Using PET-OMat-S+D3(BJ) in UPET, we obtained the defect formation energy and maximum shift of a host atom of 10 copper interstitials. The table shows them.

| crystal | crystal structure | defect | defect formation energy (eV) | max. shift of a host atom (Å) |
|---|---|---|---|---|
| La3SO3 | R-3 | Cu interstitial, cell of 29 atoms | 0.38 | 0.05 |
| SiSnC2 | P6_3mc | Cu interstitial, cell of 33 atoms | 3.32 | 0.13 |
| MgZn3S4 | P3m1 | Cu interstitial, cell of 33 atoms | 1.87 | 0.14 |
| GaN | wurtzite | Cu interstitial, cell of 37 atoms | 4.69 | 0.14 |
| Zn3Se2S | P3m1 | Cu interstitial, cell of 25 atoms | 2.17 | 0.19 |
| Al2GaInN4 | Pm | Cu interstitial, cell of 33 atoms | 4.06 | 0.21 |
| AgBr | rock salt | Cu interstitial, cell of 33 atoms | 1.28 | 0.23 |
| Cd2GeSnO6 | R3 | Cu interstitial, cell of 41 atoms | 2.18 | 0.28 |
| CuP2 | P2_1/c | Cu interstitial, cell of 25 atoms | 1.77 | 0.78 |
| CsAuCl3 | I4/mmm | Cu interstitial, cell of 31 atoms | 0.66 | 1.59 |

The maximum shift of a host atom does not follow the defect formation energy in any clear way here. The maximum shift of a host atom ranges from 0.05 Å for the Cu interstitial in La3SO3 to 1.59 Å for the Cu interstitial in CsAuCl3. Only neutral defects are considered. The pure elements serve as the reservoirs for exchanged atoms.